The table lists the density of states near the Fermi level and work function of 8 films that contain lithium. All values were calculated with PBE in GPAW. The crystal structures had been relaxed with PBEsol before these calculations.

| crystal | crystal structure | film | DOS within 0.2 eV of the Fermi level (states/eV per atom) | work function (eV) |
|---|---|---|---|---|
| CaLi2(100) | I4/mmm | 13.3 Å | 0.81 | 2.923 |
| LiCoAs(001) | P4/nmm | 6.1 Å | 0.76 | 2.948 |
| Li4Mg(100) | C2/m | 13.7 Å | 0.54 | 3.103 |
| Li2AgSn2(001) | I4_1/amd | 9.9 Å | 0.52 | 3.847 |
| LiAuPt2(110) | – | 8 Å, Li at the surface | 0.51 | 4.186 |
| LiMg(110) | CsCl type | 19.4 Å | 0.49 | 3.658 |
| Li4Cd2AgHg(110) | – | 9 Å, Hg at the surface | 0.42 | 3.834 |
| Li2AlAg(110) | F-43m | 8.8 Å | 0.31 | 3.883 |

Crystals with a higher density of states near the Fermi level mostly have a smaller work function. An exception is Li2AgSn2(001). Its density of states near the Fermi level of 0.52 states/eV per atom is higher than the 0.49 states/eV per atom of LiMg(110). Its work function of 3.847 eV is larger than the 3.658 eV of LiMg(110). Of all crystals here, LiAuPt2(110) has the largest work function, with 4.186 eV. At the other end is CaLi2(100), with 2.923 eV.